Calculations with LDA in GPAW yield the mean nearest-neighbour distance, effective hole mass and effective electron mass of the 8 crystals that contain scandium in the table.

```
crystal          structure  mean nearest-neighbour distance (Å)  hole mass (mₑ)  electron mass (mₑ)
ScTaSi2O8            I-4m2                                1.696             2.4                 1.6
ScZnAlO4              Imma                                1.939             0.9                 0.4
MgSc2ZnAl2O8          Imm2                                1.941             1.1                 0.5
MgSc4ZnO8            F-43m                                2.015             1.1                 0.6
Sc5GaN6              P-6m2                                2.088             0.3                 0.5
Sc2Zn2S5             P-3m1                                2.460             1.0                 0.4
Sc2Se3               P-3m1                                2.606             0.6                 0.5
ScPdSb        half-Heusler                                2.697             0.3                 0.8
```

Where the mean nearest-neighbour distance is larger, the effective hole mass is mostly smaller. An exception is MgSc4ZnO8: its mean nearest-neighbour distance is larger than that of ScZnAlO4 (2.015 Å against 1.939 Å), yet its effective hole mass is larger (1.1 mₑ against 0.9 mₑ).